For 14 crystals that contain sulfur, the minimum direct gaps given below were calculated at the revPBE level using PySCF. Prior to these calculations, all structures were relaxed using PBE+D3(BJ). Mean atomic mass is included as a quantity fixed by the formula, independent of the calculations.

```
crystal          mean atomic mass (u)  minimum direct gap (eV)
WSeS (P-6m2)                     98.3                     0.96
MoS2 (R3m)                       53.4                     1.79
HfSeS (P3m1)                     96.5                     1.66
TiSnS4 (P-3m1)                   49.1                     0.54
WMoSe2S2 (Pm)                    83.6                     1.45
WSeS (P-3m1)                     98.3                     1.76
MoSeS (P-6m2)                    69.0                     0.83
MoS2 (P6_3/mmc)                  53.4                     1.73
WMoS4 (P-6m2)                    68.0                     1.55
WSeS (R3m)                       98.3                     1.81
WS2 (P6_3/mmc)                   82.7                     1.90
W2TeS3 (P3m1)                    98.6                     1.07
MoSeS (P-3m1)                    69.0                     1.61
W2Se3S (P2/m)                   106.1                     1.19
```

The minimum direct gap and the mean atomic mass of these crystals do not appear to be related in any systematic way. With minimum direct gap values of 1.79 eV and 1.81 eV, MoS2 (R3m) and WSeS (R3m) are close in this respect. Their mean atomic mass, however, is 53.4 u and 98.3 u respectively.